## The surface energy, ionisation energy and mean nearest-neighbour distance of films that contain lead

Calculations with PBE in CP2K give the surface energy, ionisation energy and mean nearest-neighbour distance of the 14 films that contain lead listed in the table below.

```
crystal         crystal structure    film  surface energy (J/m²)  ionisation energy (eV)  mean nearest-neighbour distance (Å)
PbCO3(001)                   Pnma   8.6 Å                  0.283                    5.84                               1.5453
Ba2PbO4(001)               I4/mmm  13.4 Å                  0.540                    3.90                               2.3587
SiGe2Pb(11-20)                R3m   4.2 Å                  0.533                    4.55                               2.4978
SnPbSeS(11-20)                R3m   4.3 Å                  0.158                    4.75                               2.7173
PbS(110)                rock salt   8.5 Å                  0.280                    4.60                               2.7762
GePb(110)             zinc blende   4.6 Å                  0.427                    4.48                               2.7880
Cs2PbCl6(110)               Fm-3m   7.7 Å                  0.088                    7.24                               2.8046
YPbPSe(110)                P4/mmm   5.9 Å                  0.369                    3.59                               2.8055
Pb6SeS5(100)                 C2/m  12.8 Å                  0.321                    4.45                               2.8092
SnPbSe2(11-20)               R-3m   4.3 Å                  0.169                    4.74                               2.8145
YPbPS(110)                 P4/mmm   8.7 Å                  0.485                    3.26                               2.8264
Pb3Se2S(001)                 Immm  13.0 Å                  0.292                    4.68                               2.8685
PbSe(001)               rock salt  12.4 Å                  0.173                    4.57                               2.9037
SnPbTe2(11-20)               R-3m   9.2 Å                  0.218                    4.70                               3.0415
```

The surface energy tends to run against the ionisation energy. Crystals whose ionisation energy is higher mostly show a lower surface energy, though not in every case. Compare PbCO3(001) with PbSe(001). The ionisation energy is 5.84 eV for PbCO3(001) and 4.57 eV for PbSe(001), so that of PbCO3(001) is higher. Even so, the surface energy of PbCO3(001), 0.283 J/m², is higher than that of PbSe(001), 0.173 J/m².

The same kind of exception appears when SiGe2Pb(11-20) is set beside YPbPSe(110). Here SiGe2Pb(11-20) has the higher ionisation energy (4.55 eV, compared with 3.59 eV), and yet its surface energy is higher (0.533 J/m², compared with 0.369 J/m²). The ionisation energy of SiGe2Pb(11-20) (4.55 eV) is close to that of PbSe(001) (4.57 eV). Their surface energy, however, differs clearly, 0.533 J/m² against 0.173 J/m². The ionisation energy spans a range from 3.26 eV for YPbPS(110) up to 7.24 eV for Cs2PbCl6(110).